## Crystals that contain platinum: transverse speed of sound, elastic constant C13 and elastic constant C33

This table covers 11 crystals that contain platinum. Listed are transverse speed of sound, elastic constant C13 and elastic constant C33, calculated at the EAM level with LAMMPS.

| crystal | structure | transverse speed of sound (km/s) | C13 (GPa) | C33 (GPa) |
|---|---|---|---|---|
| Al4NiPt | I422 | 1.11 | 44.25 | 125.08 |
| CoNiCu3Pt | P3m1 | 2.11 | 89.25 | 258.55 |
| AlCuPt2 | P3m1 | 1.83 | 108.68 | 195.28 |
| Ni4Pt | R-3m | 2.34 | 115.24 | 295.55 |
| AlCu2Pt | I-4m2 | 1.82 | 117.55 | 138.99 |
| Ni2PdPt | R3m | 2.08 | 130.74 | 286.54 |
| AgPt | NiAs type | 1.80 | 131.59 | 190.25 |
| Co6NiPt | P-6m2 | 2.43 | 136.78 | 360.91 |
| CoNiPt2 | R-3m | 1.95 | 162.48 | 325.75 |
| FeCo6Pt7 | P4/mmm | 2.00 | 209.03 | 253.78 |
| Fe3Co2Pt7 | P-4m2 | 1.99 | 213.94 | 290.03 |

Of all entries, Co6NiPt shows the highest transverse speed of sound and Al4NiPt the lowest: 2.43 km/s against 1.11 km/s. Crystals with a higher elastic constant C33 mostly have a higher transverse speed of sound as well. The tendency does not hold for CoNiPt2 and CoNiCu3Pt. With elastic constant C33 values of 325.75 GPa and 258.55 GPa, the transverse speed of sound of CoNiPt2 is lower: 1.95 km/s against 2.11 km/s. Mean transverse speed of sound is 1.59 km/s for the 3 crystals that contain aluminium and 2.09 km/s for the rest.